Crystals that contain caesium: band gaps

Listed below are 10 crystals that contain caesium together with their band gaps, as calculated in CP2K 2026.2 at the PBEsol level. Bear in mind that the mean atomic mass is a property of the formula alone and not an output of the calculations.

```
crystal             structure  band gap (eV)  mean atomic mass (u)
CsCaBr3      cubic perovskite           4.28                  82.5
CsInO2               P6_3/mmc           2.05                  69.9
Cs2Pb2BrCl5            I4/mmm           1.67                  93.7
CsFeMo2O8               P-3m1           1.00                  42.4
CsRb3CuIrC4              P3m1           0.68                  69.3
Cs2AlInH6               Fm-3m           0.29                  41.4
Cs2CoAuF6               Fm-3m           0.17                  63.6
CsIn2Ag2As3             P-4m2           0.00                 100.4
Cs2TiInH6               Fm-3m           0.00                  43.5
CsCuI3               P6_3/mmc           0.00                 115.4
```

Knowing the band gap of a crystal here tells us little about its mean atomic mass.